# Ionisation energy, band gap and electron affinity of single layers that contain selenium

Below are 12 single layers that contain selenium. For each one the ionisation energy, band gap and electron affinity were calculated with LDA, using SIESTA 5.4.2. All structures were first relaxed. This was done with PBE.

```
crystal	ionisation energy (eV)	band gap (eV)	electron affinity (eV)
Bi2Sb2SeS5	6.3	0.7	5.638
Bi2Sb2Te2SeS3	5.6	0.4	5.246
Bi2Sb2Te5Se	5.4	0.6	4.810
MoSeS	5.9	1.5	4.387
Ga3TeSe2	5.7	1.5	4.163
Ga6Te2Se3S	5.7	1.5	4.152
Ga3TeSeS	5.7	1.6	4.122
Ga6Te2SeS3	5.8	1.7	4.112
WSeS	5.7	1.6	4.083
Al2SeS	6.0	1.9	4.037
Al4Ga2Se3S3	5.9	2.0	3.948
Al2Ga4Se3S3	6.0	2.1	3.876
```

The electron affinity and the band gap mostly move in opposite ways. A crystal with a larger electron affinity usually has a smaller band gap. Compare Bi2Sb2SeS5 and Bi2Sb2Te2SeS3. The electron affinity is larger for Bi2Sb2SeS5, 5.638 eV against 5.246 eV. Still, the band gap of Bi2Sb2SeS5 is larger, 0.7 eV against 0.4 eV. Al2Ga4Se3S3 has the largest band gap in the table, 2.1 eV. The smallest band gap belongs to Bi2Sb2Te2SeS3, with 0.4 eV.